**Calculated work function, density of states near the Fermi level and surface energy of films with (100) faces**

Below are 14 films with (100) faces. Their work function, density of states near the Fermi level and surface energy were computed at the PBE level with CP2K.

```
crystal	crystal structure	film	work function (eV)	DOS within 0.2 eV of the Fermi level (states/eV per atom)	surface energy (J/m²)
Ti4NbN5(100)	I4/m	6.8 Å	2.968	0.49	1.8
LaNiSi(100)	I4_1md	8.4 Å	3.178	0.83	1.3
TiMo(100)	Cmmm	11.1 Å	3.608	1.35	2.4
TaW(100)	Cmmm	12.8 Å	3.913	1.00	3.5
CaCu2Si2(100)	I4/mmm	6.1 Å	4.190	0.34	1.2
YNi2Ge2(100)	I4/mmm	6.1 Å	4.249	0.68	1.5
LiAl3(100)	I4/mmm	6.1 Å	4.271	0.34	0.9
PdPtSi2(100)	Pmn2_1	5.3 Å	4.664	0.44	1.4
MoP2(100)	C2/m	7.4 Å	4.706	0.47	1.5
TaSiAs(100)	P4/nmm	5.3 Å	4.720	0.84	2.0
NiPtSi2(100)	Pmn2_1	5.3 Å	4.723	0.46	1.6
NiIrSiGe(100)	Pmn2_1	5.3 Å	4.763	0.50	1.8
NiSi(100)	Pmmn	9.0 Å	4.805	0.39	1.5
PtGe2(100)	Pnnm	8.7 Å	4.866	0.61	1.4
```

Compare any two crystals in the table. In most cases, the one with the higher density of states near the Fermi level also has the higher surface energy. An exception to the trend: LaNiSi(100) has a higher density of states near the Fermi level than NiPtSi2(100) (0.83 states/eV per atom against 0.46 states/eV per atom), but a lower surface energy (1.3 J/m² against 1.6 J/m²). For TaW(100) the surface energy is 3.5 J/m², the highest value in the table. For LiAl3(100) it is 0.9 J/m², the lowest value.